Using PBE+D3 calculations run in GPAW, the minimum direct gaps were determined for 10 crystals of space group R3m. The results are shown below. All structures entering these calculations had previously been relaxed with PBEsol. Of the quantities in the table, the mean atomic mass is the one that follows from the formula rather than from a calculation.

| crystal | mean atomic mass (u) | minimum direct gap (eV) |
|---|---|---|
| BaSnNCl | 76.37 | 1.6 |
| ZnCdTe2 | 108.25 | 0.8 |
| Cu4SnP10 | 45.51 | 0.8 |
| Cu4PbP10 | 51.41 | 0.9 |
| Al2SbP | 51.67 | 0.5 |
| GaAlSb2 | 85.06 | 0.4 |
| Zn2TeSe | 84.33 | 0.7 |
| MgCdTe2 | 97.98 | 1.4 |
| GaInP2 | 61.62 | 0.8 |
| Zn3CdSeS3 | 60.46 | 1.5 |

Neither a rising nor a falling tendency of the mean atomic mass with the minimum direct gap can be made out in these data. At 1.6 eV, the minimum direct gap of BaSnNCl is largest among these crystals, and at 0.4 eV, that of GaAlSb2 is smallest. Separating the table into the 3 crystals that contain cadmium and the rest gives mean values of the minimum direct gap of 1.2 eV and 0.8 eV respectively.